This section reports calculated values of the birefringence, Poisson's ratio and elastic constant C13 for 11 crystals of space group R3m. All calculations were carried out in VASP 6.6.1 at the PBE level.

| crystal | birefringence, extraordinary less ordinary index | Poisson's ratio | C13 (GPa) |
|---|---|---|---|
| RbScPBr | -0.52 | 0.28 | 17 |
| AlAsO3 | -0.06 | 0.32 | 21 |
| BaTiO3 | -0.15 | 0.31 | 24 |
| Al5As3P2 | 0.00 | 0.26 | 36 |
| KNbO3 | -0.12 | 0.36 | 44 |
| ZrHfPb2O6 | -0.05 | 0.30 | 75 |
| YAlN2 | -0.19 | 0.42 | 82 |
| ScAlN2 | -0.06 | 0.34 | 91 |
| MgAlInO4 | -0.09 | 0.31 | 107 |
| AlInO3 | -0.07 | 0.30 | 122 |
| ScAlO3 | -0.11 | 0.29 | 138 |

Among the entries, YAlN2 has the highest Poisson's ratio, at 0.42, and Al5As3P2 has the lowest Poisson's ratio, at 0.26. For the crystals considered here, the Poisson's ratio and the birefringence vary largely independently of each other.